For 11 crystals that contain ruthenium, the bulk modulus, Poisson's ratio and transverse speed of sound were calculated with PBE using Quantum ESPRESSO, and the results are given below. The column for mean atomic mass follows from the formula of each crystal and does not depend on the calculations.

| crystal | bulk modulus (GPa) | Poisson's ratio | mean atomic mass (u) | transverse speed of sound (km/s) |
|---|---|---|---|---|
| BaRuO3 (cubic perovskite) | 149 | 0.26 | 57 | 3.421 |
| Al2NiRu (Heusler) | 181 | 0.30 | 53 | 3.506 |
| RuSb2 (Pnnm) | 116 | 0.23 | 115 | 2.988 |
| TiTaRu2 (Heusler) | 234 | 0.36 | 108 | 2.513 |
| RuP2 (Pnnm) | 189 | 0.20 | 54 | 4.763 |
| TiNbRu2 (Heusler) | 225 | 0.36 | 86 | 2.696 |
| RuSi (P2_13) | 206 | 0.29 | 65 | 3.552 |
| RuGe (CsCl type) | 212 | 0.35 | 87 | 2.641 |
| ZrRu (CsCl type) | 183 | 0.31 | 96 | 2.955 |
| HfRu (CsCl type) | 197 | 0.29 | 140 | 2.685 |
| RuAs2 (Pnnm) | 151 | 0.22 | 84 | 3.623 |

Crystals with a higher bulk modulus mostly have a higher Poisson's ratio as well. RuP2 goes against this tendency: its bulk modulus is higher than that of BaRuO3 (189 GPa against 149 GPa), yet its Poisson's ratio is lower (0.20 against 0.26).

The tendency also fails for RuSi and ZrRu. Although RuSi has the higher bulk modulus, 206 GPa against 183 GPa for ZrRu, its Poisson's ratio of 0.29 is lower than that of ZrRu, which is 0.31. The highest bulk modulus belongs to TiTaRu2, at 234 GPa, while RuSb2 has the lowest, at 116 GPa.